**Sheets that contain tin, energy above the bulk and minimum direct gap**

This entry lists 12 sheets that contain tin together with their energy above the bulk and minimum direct gap, which I obtained from PBE+D3(BJ) calculations in GPAW.

| crystal | form | energy above the bulk (J/m²) | minimum direct gap (eV) |
|---|---|---|---|
| Sn5SeS9 | single layer | 0.326 | 1.2 |
| Sn3SeS5 | 3 layers | 0.340 | 1.3 |
| ZrTiSn2S8 | single layer | 0.358 | 1.0 |
| Sn2Se3S | 3 layers | 0.362 | 0.8 |
| HfSn3Se4S4 | 2 layers | 0.364 | 0.9 |
| BeSnS2 | 2 layers | 0.444 | 2.5 |
| ZnSn5O6 | single layer | 0.452 | 2.6 |
| SnPbO2 | single layer | 0.465 | 2.6 |
| SnPb3O4 | 2 layers | 0.491 | 1.7 |
| Sn2PbO3 | 2 layers | 0.515 | 1.9 |
| ZnSn7O8 | 2 layers | 0.528 | 1.4 |
| CdSn3O4 | 2 layers | 0.676 | 0.7 |

In this set the energy above the bulk does not follow the minimum direct gap in any clear way.